## Crystals of two elements: net spin moment per atom and volume per atom

Calculated values of net spin moment per atom and volume per atom for 16 crystals of two elements follow. All runs used MS2 in VASP 6.6.1.

| crystal | net moment per atom (μB) | volume per atom (Å³) |
|---|---|---|
| CrN (I4/mmm) | 0.000 | 8.9 |
| VO (P-62m) | 0.546 | 9.9 |
| FeNi (R-3m) | 1.685 | 10.9 |
| MnNi3 (Cu3Au type) | 1.367 | 10.9 |
| Ni3Pt (Cu3Au type) | 0.692 | 11.7 |
| FePd (CsCl type) | 1.732 | 13.7 |
| TiCu (CsCl type) | 0.468 | 14.2 |
| MnPt (P4/mmm) | 0.000 | 14.2 |
| FeMo2 (CdI2 type) | 0.853 | 14.3 |
| MnPt3 (Cu3Au type) | 1.081 | 14.5 |
| NbCo (WC type) | 0.637 | 14.5 |
| MnGa4 (Im-3m) | 0.000 | 16.6 |
| MnS (R-3m) | 0.000 | 16.9 |
| HfV (WC type) | 0.634 | 18.2 |
| FePb (P2_13) | 1.186 | 18.7 |
| Cr3Se4 (C2/m) | 1.423 | 19.6 |

Mean net spin moment per atom: 1.364 μB for the 4 crystals that contain iron, 0.571 μB for the rest. The volume per atom does not follow the net spin moment per atom in any clear way here.